For 7 crystals of space group Pa-3, we calculated the mean nearest-neighbour distance and density with PET-MAD-S 1.6+D3(BJ) in UPET, and the results are collected in the table below. The column of mean atomic masses follows from the composition alone and required no calculation.

```
crystal,mean atomic mass (u),mean nearest-neighbour distance (Å),density (g/cm³)
HfO2,70,2.1014,10.251
HfSe2,112,2.6806,7.928
SnO2,50,2.0771,7.612
HfS2,81,2.5551,6.603
TiO2,27,1.9781,4.669
ZnN2O6,21,1.3420,3.055
N,14,1.0920,1.075
```

Of all entries, HfSe2 has the largest mean nearest-neighbour distance (2.6806 Å) and N the smallest (1.0920 Å). Every crystal holds the same place in the ordering by mean atomic mass as in the ordering by mean nearest-neighbour distance. For HfO2 2.1014 Å, HfS2 2.5551 Å, HfSe2 2.6806 Å, each step down the group raises the mean nearest-neighbour distance.